The volume per atom and minimum direct gap of crystals of three elements

The table below lists the volume per atom and minimum direct gap of 7 crystals of three elements, all calculated with PBE in CP2K 2026.2.

| crystal | structure | volume per atom (Å³) | minimum direct gap (eV) |
|---|---|---|---|
| TiGe3O8 | Cmmm | 10.16 | 1.74 |
| WMoO6 | Pc | 13.89 | 1.74 |
| PbZrO3 | Pnma | 14.61 | 2.72 |
| B2TeS2 | I4_1md | 17.20 | 1.91 |
| Zr3HfSe8 | Pm | 23.92 | 0.72 |
| Zn3Te2Se | P3m1 | 27.89 | 0.57 |
| Pb2SeS | Pmn2_1 | 28.83 | 0.32 |

No crystal in the table exceeds the minimum direct gap of PbZrO3, at 2.72 eV, and none falls below that of Pb2SeS, at 0.32 eV. Look down the table and a trend appears: crystals whose volume per atom is larger usually have a minimum direct gap that is smaller. Compare PbZrO3 with TiGe3O8. PbZrO3 has a larger volume per atom, 14.61 Å³ against 10.16 Å³, and still its minimum direct gap, at 2.72 eV, is larger than that of TiGe3O8, at 1.74 eV. Among the 3 crystals that contain selenium, the mean minimum direct gap is 0.54 eV. The remaining crystals average 2.03 eV.